**Calculated density of states near the Fermi level and volume per atom of crystals of space group P-6m2**

Listed below are 16 crystals of space group P-6m2 together with their density of states near the Fermi level and volume per atom, as calculated in GPAW at the PBE level. With PBE, volumes tend to come out slightly too large, which makes densities slightly too low.

| crystal | DOS within 0.2 eV of the Fermi level (states/eV per atom) | volume per atom (Å³) |
|---|---|---|
| Sr2AgAuP2 | 0.0 | 23.773 |
| Ta2CO | 0.0 | 11.404 |
| Cd2TeSe | 0.1 | 26.348 |
| ZrHfN2 | 0.3 | 11.917 |
| TaFeN2 | 0.3 | 10.287 |
| TaMo3As4 | 0.4 | 16.677 |
| In6SiS | 0.4 | 30.836 |
| BaLaZn2Ge2 | 0.4 | 25.707 |
| Zn3InAs2P | 0.4 | 21.499 |
| BaNaZn2Ge2 | 0.5 | 24.075 |
| SrMgGe | 0.5 | 28.783 |
| Fe3Mo3Sn2 | 0.5 | 15.901 |
| InCd3As2P | 0.6 | 25.651 |
| KAgMo2C2 | 0.6 | 15.762 |
| InNi3Bi | 0.7 | 16.734 |
| Cr3Co3Bi2 | 1.1 | 15.243 |

For the volume per atom, the extremes are In6SiS (30.836 Å³) and TaFeN2 (10.287 Å³), the former being the largest and the latter the smallest. Sorting the crystals by density of states near the Fermi level does not bring any clear order to the volume per atom.